Calculated minimum direct gap and mean nearest-neighbour distance of crystals of space group I-42d

Listed below are the minimum direct gap and mean nearest-neighbour distance of 13 crystals of space group I-42d, as calculated with LDA using GPAW 26.7.0.

| crystal | minimum direct gap (eV) | mean nearest-neighbour distance (Å) |
|---|---|---|
| SiO2 | 5.777 | 1.62 |
| MgSiN2 | 3.579 | 1.83 |
| GaInN2 | 0.572 | 2.00 |
| SiS2 | 2.696 | 2.13 |
| AlCuS2 | 1.858 | 2.25 |
| GaCuS2 | 0.822 | 2.26 |
| SiSe2 | 2.077 | 2.28 |
| ZnGeP2 | 1.179 | 2.32 |
| MgGeP2 | 1.258 | 2.37 |
| NaGaS2 | 2.543 | 2.39 |
| LiGaSe2 | 2.129 | 2.42 |
| MgCdS2 | 2.083 | 2.44 |
| Mg2SeS | 2.878 | 2.45 |

With 2.45 Å, Mg2SeS has the largest mean nearest-neighbour distance of all crystals in the table, whereas the mean nearest-neighbour distance of SiO2 is smallest, at 1.62 Å. The mean nearest-neighbour distance does not follow the minimum direct gap in any clear way for these crystals. Along the series SiO2 1.62 Å, SiS2 2.13 Å, SiSe2 2.28 Å, in which one element is replaced by the one below it in the same group, the mean nearest-neighbour distance increases at each step.